## Table of bulk modulus and minimum optical phonon frequency for crystals that contain manganese

All values of bulk modulus and minimum optical phonon frequency in this table come from PET-OMat-S calculations performed with UPET on 12 crystals that contain manganese.

| crystal | structure | bulk modulus (GPa) | min. optical phonon at Γ (cm⁻¹) |
|---|---|---|---|
| Mn6AlGa | Cmmm | 126 | -29 |
| MnCrTl2Cl6 | P4/mmm | 36 | 20 |
| Y2MnNiPb2 | P-4m2 | 69 | 34 |
| VMnAg5 | Cm | 86 | 77 |
| MnCd3O4 | Pm-3m | 128 | 88 |
| KMnIrAs2 | I-4m2 | 39 | 92 |
| TiMn6Al3As3 | P-6m2 | 131 | 103 |
| ScMnCoMo | P4mm | 138 | 103 |
| MnFe2CoNi12 | R-3m | 174 | 103 |
| MnGa2Ru | P4/mmm | 116 | 132 |
| MnCoB | Pnma | 210 | 182 |
| NbMnB | P-62m | 257 | 190 |

Crystals with a higher minimum optical phonon frequency tend to have a higher bulk modulus as well. An exception is KMnIrAs2: its minimum optical phonon frequency (92 cm⁻¹) is higher than that of Mn6AlGa (-29 cm⁻¹), yet its bulk modulus, 39 GPa, is lower than that of Mn6AlGa (126 GPa). Another exception concerns MnGa2Ru and MnCd3O4: MnGa2Ru has the higher minimum optical phonon frequency of the two (132 cm⁻¹ versus 88 cm⁻¹), yet its bulk modulus (116 GPa) is lower than that of MnCd3O4 (128 GPa). Of all entries, Mn6AlGa has the lowest minimum optical phonon frequency at -29 cm⁻¹, whereas NbMnB reaches 190 cm⁻¹, the highest minimum optical phonon frequency listed. Negative entries in the phonon table denote imaginary frequencies, which indicate that the structure is not stable in this form.